The following table reports the formation energy and density of 13 crystals of space group Cm that contain silicon. All values were computed at the rev-vdW-DF2 level with CP2K.

| crystal | formation energy (eV/atom) | density (g/cm³) |
|---|---|---|
| Si6GeSn3C2 | 0.3794 | 4.421 |
| NbW2Si5Ge | -0.2254 | 8.632 |
| Si8GeC3 | 0.3741 | 2.846 |
| Si6GeSn2C3 | 0.3955 | 4.000 |
| NbW2Si5Sn | -0.0810 | 8.730 |
| NbVW2Si5 | -0.1850 | 8.481 |
| TaNbW2Si5 | -0.1916 | 9.588 |
| Si3GeSnC | 0.4033 | 4.092 |
| ZrW3Si4Ge | -0.0153 | 10.027 |
| Si4GeSn2C5 | 0.3575 | 4.774 |
| Si6Ge2Sn3C | 0.3332 | 4.200 |
| Si3Ge2Sn | 0.1150 | 4.024 |
| NbPdW2Si5 | -0.1739 | 9.017 |

The density tends to be lower where the formation energy is higher, although the trend is not strict. An exception is ZrW3Si4Ge: its formation energy (-0.0153 eV/atom) is higher than that of NbW2Si5Ge (-0.2254 eV/atom), yet its density (10.027 g/cm³) is higher than that of NbW2Si5Ge (8.632 g/cm³). The mean formation energy is -0.1454 eV/atom for the 6 crystals that contain tungsten and 0.3369 eV/atom for the rest of the set. Among the crystals considered, Si3GeSnC has the highest formation energy (0.4033 eV/atom) and NbW2Si5Ge the lowest (-0.2254 eV/atom).

It should be kept in mind that not all of these crystals are necessarily synthesisable. The calculations do not address this, and some of the structures are purely hypothetical.